Here are the density of states near the Fermi level, distance to the site's neighbours and change in volume per atom of 12 point defects in crystals that contain ruthenium, as obtained from PBEsol calculations with the unnamed code.

```
crystal       crystal structure                                             defect  DOS within 0.4 eV of the Fermi level (states/eV per atom)  mean distance to neighbours (Å)  change in volume (%)
TiVRuC                    P-3m1                         Cl-doped, cell of 32 atoms                                                       0.71                           2.2380                  2.32
Al4Co3Ni2Ru3               P2/m                                           16.7% Pd                                                       0.97                           2.5211                  1.71
CoRu                       P3m1                                           6.25% Ni                                                       1.18                           2.5780                 -0.79
AlRu                  CsCl type                                             25% Sb                                                       0.47                           2.6238                  5.52
TiRu                  CsCl type                         Mo-doped, cell of 32 atoms                                                       0.40                           2.6424                  0.12
Ru                          hcp                                            4.17% V                                                       0.82                           2.6511                 -0.12
NbAlRu2                 Heusler                         Ge-doped, cell of 32 atoms                                                       0.26                           2.6518                 -0.13
Ga4Ru3                     C2/m  16.7% Ag, −0.5% biaxial strain in the (100) plane                                                       0.65                           2.6668                  3.81
Ti4NbRu5                   P4/m                         Mo-doped, cell of 30 atoms                                                       0.57                           2.6827                  0.14
Al5Cu3Ru2                  C2/m                                             20% Ge                                                       0.29                           2.7439                  0.46
Ta4Ru3W                  I4/mmm                         Zr-doped, cell of 32 atoms                                                       0.82                           2.7658                  0.49
Al3Ru2                   I4/mmm                         Ga-doped, cell of 45 atoms                                                       0.33                           2.7702                  0.02
```

AlRu with 25% Sb has the largest change in volume per atom in the table at 5.52 %, and CoRu with 6.25% Ni the smallest change in volume per atom at -0.79 %. For this set, knowing the change in volume per atom tells you little about the distance to the site's neighbours.